**Computed mean nearest-neighbour distance, density and net spin moment per atom for crystals of space group C2/m**

In Quantum ESPRESSO, with PBEsol, the mean nearest-neighbour distance, density and net spin moment per atom were calculated for 9 crystals of space group C2/m, and the table reports the results. Unlike the other columns, the mean atomic mass comes from the formula rather than from the calculations.

```
crystal    mean atomic mass (u)  mean nearest-neighbour distance (Å)  density (g/cm³)  net moment per atom (μB)
Mg2MnB6                      19                                 1.94            3.565                      0.26
Na2MnO3                      25                                 2.03            3.993                      0.50
NaMnO2                       27                                 2.02            4.240                      0.00
Ti2NbMoO8                    34                                 1.97            5.261                      0.15
Nb2CoO6                      38                                 1.86            5.273                      0.33
V3WO8                        39                                 1.94            6.350                      0.38
Cr3S4                        41                                 2.33            4.550                      1.00
Ba2LaRuO6                    61                                 2.15            6.581                      0.30
Mn5Se8                       70                                 2.41            6.497                      0.18
```

The highest density in the table belongs to Ba2LaRuO6 (6.581 g/cm³), the lowest to Mg2MnB6 (3.565 g/cm³). Crystals with a higher density mostly have a higher mean atomic mass as well. With a density of 5.273 g/cm³, Nb2CoO6 exceeds Cr3S4 (4.550 g/cm³) in this respect, yet the mean atomic mass of Nb2CoO6, 38 u, is lower than that of Cr3S4, 41 u. In spite of the heavier atoms of Cr3S4, each one takes up 14.8 Å³ against 11.9 Å³ in Nb2CoO6, and this makes Cr3S4 the less dense crystal. Averaged over the 4 crystals that contain manganese, the density comes to 4.574 g/cm³. For the others the mean is 5.603 g/cm³.